Density of states near the Fermi level and net spin moment per atom of single layers

For 11 single layers we calculated the density of states near the Fermi level and net spin moment per atom with PBE in VASP 6.6.1, and the results are gathered in the table below. The geometries were taken from an earlier relaxation with PBEsol.

```
crystal	DOS within 0.2 eV of the Fermi level (states/eV per atom)	net moment per atom (μB)
VW2Se2S4	0.39	0.058
MnGeP2Te6	0.53	0.122
VBiSb2Br2	0.63	0.141
V3Se4S2	0.55	0.157
CoNiO4	0.42	0.167
Fe2SbPSe6	0.83	0.183
HfVSe4	0.42	0.194
HfVTe4	0.51	0.245
Mn2SbPSe6	0.35	0.806
Mn2P2Te3S3	0.36	0.855
FeClO	0.93	1.332
```

The net spin moment per atom does not follow the density of states near the Fermi level in any recognisable pattern across this set.